## Calculated Young's modulus and c-axis lattice thermal conductivity at 300 K of crystals of space group P-4m2

The following table gives the calculated Young's modulus and c-axis lattice thermal conductivity at 300 K for each of 16 crystals of space group P-4m2. All values were obtained with PET-OMat-S in UPET 0.3.1.

\begin{tabular}{lrr}
\hline
crystal & Young's modulus (GPa) & c-axis lattice thermal conductivity at 300 K (W/(m K)) \\
\hline
GaAlAs2 & 98 & 32 \\
B2SbP & 236 & 134 \\
B2PN & 455 & 85 \\
In3AsP2 & 75 & 22 \\
Cd2TeSe & 38 & 4 \\
InAlSb2 & 57 & 12 \\
ZnBeS2 & 115 & 18 \\
YGaN2 & 95 & 14 \\
Al2CO & 250 & 34 \\
Mg2SeS & 46 & 14 \\
Al3AsP2 & 111 & 27 \\
Si7Ge & 143 & 42 \\
HgCdTe2 & 36 & 1 \\
ScGa5N6 & 208 & 46 \\
GaInN2 & 193 & 70 \\
ScAl5N6 & 243 & 51 \\
\hline
\end{tabular}

A higher c-axis lattice thermal conductivity at 300 K is generally accompanied by a higher Young's modulus in this table. The tendency does not hold in every case. Compare GaInN2 and Al2CO: the former has the higher c-axis lattice thermal conductivity at 300 K (70 W/(m K) against 34 W/(m K)), but its Young's modulus is lower (193 GPa against 250 GPa). Consider, too, GaAlAs2 and ZnBeS2. Here GaAlAs2 has the higher c-axis lattice thermal conductivity at 300 K, 32 W/(m K) against 18 W/(m K), while its Young's modulus of 98 GPa is lower than that of ZnBeS2 (115 GPa). The c-axis lattice thermal conductivity at 300 K ranges from 1 W/(m K) for HgCdTe2 to 134 W/(m K) for B2SbP. For the 4 crystals that contain phosphorus, the mean c-axis lattice thermal conductivity at 300 K amounts to 67 W/(m K), compared with 28 W/(m K) for the remainder of the table.